## Crystals that contain oxygen compared by bulk modulus, transverse speed of sound and longitudinal speed of sound

Each of the 9 crystals that contain oxygen in the table has its bulk modulus, transverse speed of sound and longitudinal speed of sound listed, as calculated with MACE-MPA-0 in MACE.

| crystal | structure | bulk modulus (GPa) | transverse speed of sound (km/s) | longitudinal speed of sound (km/s) |
|---|---|---|---|---|
| MgTiPtO4 | Imma | 100.47 | 2.06 | 4.6 |
| InCuIr4O8 | F-43m | 133.26 | 1.09 | 3.8 |
| Zr3HfSi4O4 | I4mm | 186.85 | 3.87 | 7.0 |
| SiPb6O8 | F-43m | 32.48 | 1.52 | 2.7 |
| SrGa2O4 | Cc | 64.81 | 2.81 | 5.0 |
| HgPt3O6 | Cmmm | 177.63 | 2.27 | 4.7 |
| ScPb2AsO6 | P4/mmm | 136.29 | 2.86 | 5.3 |
| K2Y2SO3 | Pm | 56.06 | 2.90 | 5.2 |
| ScInCdO4 | Imma | 129.36 | 2.86 | 5.8 |

Of all entries, Zr3HfSi4O4 has the highest longitudinal speed of sound (7.0 km/s) and SiPb6O8 the lowest longitudinal speed of sound (2.7 km/s). In most pairs, the crystal with the higher transverse speed of sound also has the higher longitudinal speed of sound. K2Y2SO3 and ScInCdO4 go against this. The transverse speed of sound is 2.90 km/s for K2Y2SO3 and 2.86 km/s for ScInCdO4, while the longitudinal speed of sound is 5.2 km/s for K2Y2SO3 and 5.8 km/s for ScInCdO4, so K2Y2SO3 has the lower longitudinal speed of sound despite its higher transverse speed of sound.